Lattice parameter a and basal-plane thermal expansion coefficient at 300 K of crystals of space group I4/mcm

Below are lattice parameter a and basal-plane thermal expansion coefficient at 300 K of 9 crystals of space group I4/mcm. All values were calculated with PET-OMAD-S using UPET.

```json
[
  {"crystal": "KHF2", "a (Å)": 5.6279, "basal-plane thermal expansion coefficient at 300 K (×10⁻⁶/K)": 43.68},
  {"crystal": "BaZrO3", "a (Å)": 5.9069, "basal-plane thermal expansion coefficient at 300 K (×10⁻⁶/K)": 15.46},
  {"crystal": "Al2Cu", "a (Å)": 5.9960, "basal-plane thermal expansion coefficient at 300 K (×10⁻⁶/K)": 17.31},
  {"crystal": "Hf2Si", "a (Å)": 6.5157, "basal-plane thermal expansion coefficient at 300 K (×10⁻⁶/K)": 6.12},
  {"crystal": "Hf2Ge", "a (Å)": 6.5625, "basal-plane thermal expansion coefficient at 300 K (×10⁻⁶/K)": 7.47},
  {"crystal": "KInSe2", "a (Å)": 8.0068, "basal-plane thermal expansion coefficient at 300 K (×10⁻⁶/K)": 51.82},
  {"crystal": "InTlTe2", "a (Å)": 8.4185, "basal-plane thermal expansion coefficient at 300 K (×10⁻⁶/K)": 32.85},
  {"crystal": "CsInSe2", "a (Å)": 8.5249, "basal-plane thermal expansion coefficient at 300 K (×10⁻⁶/K)": 33.46},
  {"crystal": "KInTe2", "a (Å)": 8.5586, "basal-plane thermal expansion coefficient at 300 K (×10⁻⁶/K)": 16.47}
]
```

The basal-plane thermal expansion coefficient at 300 K ranges from 6.12 ×10⁻⁶/K for Hf2Si to 51.82 ×10⁻⁶/K for KInSe2. Sorting by lattice parameter a gives no recognizable pattern in basal-plane thermal expansion coefficient at 300 K. Averaged over the 3 crystals that contain potassium, the basal-plane thermal expansion coefficient at 300 K is 37.32 ×10⁻⁶/K. The remaining entries average 18.78 ×10⁻⁶/K.